All values in the table come from PBEsol calculations in VASP, and they cover the band gap and density of 9 crystals of space group C2/c.

| crystal | band gap (eV) | density (g/cm³) |
|---|---|---|
| BaCaPdO3 | 0.00 | 6.1 |
| HfTi2CN2 | 0.00 | 8.5 |
| K2Sb4S7 | 1.11 | 3.8 |
| Ni5Ge3 | 0.00 | 8.9 |
| KCoSe2 | 0.00 | 4.4 |
| KVSe2 | 0.00 | 3.8 |
| RbSbO2 | 2.12 | 4.8 |
| Al2Si2O7 | 5.10 | 3.2 |
| YScSi2O7 | 4.50 | 3.7 |

Broadly speaking, a crystal with a larger band gap has a lower density, but the pattern is not strict. Compare RbSbO2 with KVSe2. The band gap of RbSbO2 is larger (2.12 eV against 0.00 eV), and still its density of 4.8 g/cm³ is higher than that of KVSe2, which is 3.8 g/cm³.